**Distance to the site's neighbours, change in volume per atom and maximum gap near the Fermi level, computed for point defects in crystals that contain zinc**

The table lists distance to the site's neighbours, change in volume per atom and maximum gap near the Fermi level for 9 point defects in crystals that contain zinc. All values were calculated at the PBE level with SIESTA 5.4.2.

| crystal | crystal structure | defect | mean distance to neighbours (Å) | change in volume (%) | max. gap near the Fermi level (eV) |
|---|---|---|---|---|---|
| ZnTe | zinc blende | Cl-doped, cell of 32 atoms | 2.676 | 0.15 | 1.1 |
| MgZn4Se2S3 | R3m | 11.1% Cl | 2.668 | 2.86 | 1.2 |
| Zn2SeS | P-4m2 | Cl-doped, +3% biaxial strain in the (001) plane, cell of 32 atoms | 2.645 | 1.46 | 1.4 |
| ZnCd3Se4 | P-43m | Ga-doped, cell of 32 atoms | 2.553 | 1.48 | 0.6 |
| HfZnCu2S4 | I-4 | Ag-doped, cell of 32 atoms | 2.530 | 1.74 | 1.4 |
| ZnS | R3m | Se-doped, cell of 32 atoms | 2.468 | 1.16 | 2.1 |
| Zn3P2S8 | P-4n2 | Li-doped, cell of 26 atoms | 2.388 | 0.80 | 2.4 |
| MnZn5Se6 | Pmm2 | P-doped, cell of 24 atoms | 2.350 | -1.78 | 0.3 |
| MgZn3O4 | P3m1 | 8.33% In | 2.135 | 2.97 | 1.0 |

There is no evident relation between distance to the site's neighbours and maximum gap near the Fermi level among these crystals.